The median optical transition energy, Debye temperature, bulk modulus and Young's modulus of crystals that contain tellurium

This table lists the median optical transition energy, Debye temperature, bulk modulus and Young's modulus of 9 crystals that contain tellurium. All values were calculated with PBEsol in VASP. A word of caution. These calculations do not show whether a crystal can be made. Some of the crystals here exist only on paper.

| crystal | structure | median optical transition energy (eV) | elastic Debye temperature (K) | bulk modulus (GPa) | Young's modulus (GPa) |
|---|---|---|---|---|---|
| Ga2TeS2 | I4_1md | 4.9 | 240 | 27.63 | 48 |
| CuTeCN | P6_3mc | 4.4 | 224 | 42.66 | 38 |
| CdCu2SiTe4 | I-42m | 3.1 | 218 | 55.91 | 60 |
| Ge3Te2Se | I4/mmm | 1.2 | 304 | 58.86 | 108 |
| CdTe | P3_121 | 3.1 | 174 | 47.18 | 46 |
| Al2TeS2 | I4_1md | 5.4 | 279 | 27.96 | 49 |
| Ga2TeSeS | Cc | 4.7 | 216 | 25.80 | 44 |
| AlGaTeS2 | Imm2 | 5.2 | 257 | 27.80 | 48 |
| AlGaTeS2 | Pmm2 | 5.2 | 258 | 27.92 | 49 |

A rough rule holds in this set. A higher bulk modulus tends to come with a lower median optical transition energy. Treat it as a tendency only. Not every pair follows the trend. For Al2TeS2 the bulk modulus is 27.96 GPa and the median optical transition energy is 5.4 eV. For Ga2TeSeS they are 25.80 GPa and 4.7 eV. So Al2TeS2 has the higher bulk modulus, but its median optical transition energy is higher. In this set, Al2TeS2 has the highest median optical transition energy: 5.4 eV. Ge3Te2Se lies at the other end, with 1.2 eV. Now group the crystals. Take the 5 that contain sulfur. Their median optical transition energy averages 5.1 eV. For the rest, the average is 3.0 eV.